For 12 crystals that contain tantalum the calculated effective hole mass, band gap and effective electron mass are given below. The calculations used SCAN and were run in VASP. The structures used here come from earlier relaxations with r2SCAN. The mean atomic masses were worked out from the formulas alone.

```
crystal     structure  hole mass (mₑ)  band gap (eV)  mean atomic mass (u)  electron mass (mₑ)
K3TaO8          I-42m            3.91            3.8                  35.5                 1.5
NaLiTaNbO6         R3            2.80            3.7                  40.0                 1.3
TaNb2AsO10         Pm            1.71            0.6                  43.0                 0.7
Y2TaNbO8           P2            1.82            4.0                  48.3                 4.0
BaLi2Ta2O7     I4/mmm            1.47            2.6                  52.1                 0.4
Ta3NbO10         Pmm2            1.83            2.2                  56.8                 0.6
ScHf2TaO8         I-4            1.74            4.2                  59.2                 1.7
LuYTa2O8           P2            1.97            4.5                  62.8                 1.9
YHf2TaO8          I-4            1.87            4.3                  62.9                 1.9
LuHf2TaO8         I-4            1.94            4.2                  70.1                 1.9
TaSN             C2/m            1.09            1.3                  75.7                 1.2
TaSeN            C2/m            0.84            0.6                  91.3                 0.8
```

On the whole, the effective electron mass rises with the band gap: where the band gap is larger, the effective electron mass is mostly larger too. BaLi2Ta2O7 and TaSeN go against this tendency. BaLi2Ta2O7 has the larger band gap (2.6 eV against 0.6 eV), yet its effective electron mass is smaller (0.4 mₑ against 0.8 mₑ).